Calculated mean nearest-neighbour distance, ionisation energy and surface energy for a set of films with (001) faces

The mean nearest-neighbour distance, ionisation energy and surface energy shown below for 17 films with (001) faces were calculated with PBEsol, with every run done in VASP 6.6.1.

| crystal | crystal structure | film | mean nearest-neighbour distance (Å) | ionisation energy (eV) | surface energy (J/m²) |
|---|---|---|---|---|---|
| K3SbS4(001) | I-43m | 7.7 Å | 2.639 | 5.85 | 0.25 |
| PtSb2(001) | Pa-3 | 12.9 Å | 2.626 | 4.62 | 0.92 |
| PtI2(001) | P2_1/c | 10.0 Å | 2.597 | 5.73 | 0.47 |
| Ir2SbAsS2(001) | P2_1 | 11.8 Å | 2.367 | 4.98 | 1.39 |
| LuN(001) | rock salt | 11.7 Å | 2.286 | 3.36 | 1.32 |
| HfSO(001) | P2_13 | 8.5 Å | 2.135 | 5.12 | 1.59 |
| BaLa2ZrO6(001) | P2_1/c | 6.0 Å | 2.126 | 4.78 | 0.83 |
| Sc2GaN3(001) | I4/mmm | 13.2 Å | 2.117 | 3.49 | 1.08 |
| SnO2(001) | P4_2/mnm | 6.4 Å | 1.990 | 6.94 | 1.84 |
| MgF2(001) | Pa-3 | 9.9 Å | 1.961 | 8.26 | 0.87 |
| ZrTiO4(001) | C2/m | 14.4 Å | 1.923 | 6.28 | 1.29 |
| TeO2(001) | P4_32_12 | 5.6 Å | 1.907 | 5.92 | 0.97 |
| Ta2CoO6(001) | P4_2/mnm | 4.5 Å | 1.848 | 8.09 | 2.89 |
| Al2Ga2GeO8(001) | C2/m | 7.6 Å | 1.819 | 6.75 | 1.40 |
| ZnWO4(001) | P2/c | 4.9 Å | 1.807 | 7.87 | 0.76 |
| Al4SiO8(001) | C2/m | 7.4 Å | 1.778 | 6.61 | 1.72 |
| SiGeO4(001) | P2_1/c | 9.3 Å | 1.732 | 7.18 | 1.81 |

SiGeO4(001) and K3SbS4(001) mark the lower and upper limits of the mean nearest-neighbour distance, with 1.732 Å and 2.639 Å respectively. Where the ionisation energy is higher, the mean nearest-neighbour distance is usually smaller. The rule does not hold for every pair. Although K3SbS4(001) has the higher ionisation energy (5.85 eV, compared with 3.49 eV for Sc2GaN3(001)), its mean nearest-neighbour distance of 2.639 Å is larger than the 2.117 Å of Sc2GaN3(001). K3SbS4(001) and TeO2(001) have nearly the same ionisation energy (5.85 eV and 5.92 eV), but their mean nearest-neighbour distance differs clearly: 2.639 Å against 1.907 Å.